For 8 crystals of two elements, the table gives the Fermi velocity and density of states near the Fermi level as calculated in VASP at the HSE06 level. The geometries used here come from earlier relaxations with PBEsol.

\begin{tabular}{lrr}
\hline
crystal & mean Fermi velocity (×10⁵ m/s) & DOS within 0.2 eV of the Fermi level (states/eV per atom) \\
\hline
AlAu2 (I4/mmm) & 13.4 & 0.204 \\
AgAu (R-3m) & 16.2 & 0.224 \\
InAu2 (I4/mmm) & 13.4 & 0.277 \\
HgS (rock salt) & 5.3 & 0.330 \\
GaAs (rock salt) & 11.2 & 0.448 \\
BaSi2 (P6/mmm) & 7.1 & 0.455 \\
ZnPd3 (Cmmm) & 5.6 & 0.507 \\
AgRu (R-3m) & 6.0 & 0.894 \\
\hline
\end{tabular}

Crystals with a higher density of states near the Fermi level mostly have a lower Fermi velocity. The tendency does not hold for BaSi2 and HgS. Although BaSi2 has a higher density of states near the Fermi level (0.455 states/eV per atom against 0.330 states/eV per atom), its Fermi velocity of 7.1 ×10⁵ m/s is higher than the 5.3 ×10⁵ m/s of HgS.